## Table of volume per atom and basal-plane lattice thermal conductivity at 300 K for crystals that contain chlorine

I calculated the volume per atom and basal-plane lattice thermal conductivity at 300 K of 6 crystals that contain chlorine with PET-MAD-S 1.6, using UPET, and the values are collected in the table below. Keep in mind that the mean atomic mass is not a computed result. It is fixed by the composition.

| crystal | structure | volume per atom (Å³) | mean atomic mass (u) | basal-plane lattice thermal conductivity at 300 K (W/(m K)) |
|---|---|---|---|---|
| LaClO | P4/nmm | 19.55 | 63 | 7.87 |
| Ba2AgClO2 | R-3m | 26.10 | 75 | 3.36 |
| YBi2ClO4 | P4/mmm | 16.73 | 76 | 8.99 |
| LaBi2ClO4 | P4/mmm | 17.92 | 82 | 5.54 |
| LuBi2ClO4 | P4/mmm | 16.38 | 87 | 7.28 |
| Ba2AuClO2 | R-3m | 26.19 | 90 | 2.98 |

As far as I can see, basal-plane lattice thermal conductivity at 300 K tends to drop as volume per atom rises in this set. LaClO and LaBi2ClO4 don't fit the trend. Although LaClO has the larger volume per atom (19.55 Å³ versus 17.92 Å³), its basal-plane lattice thermal conductivity at 300 K is higher: 7.87 W/(m K) against 5.54 W/(m K).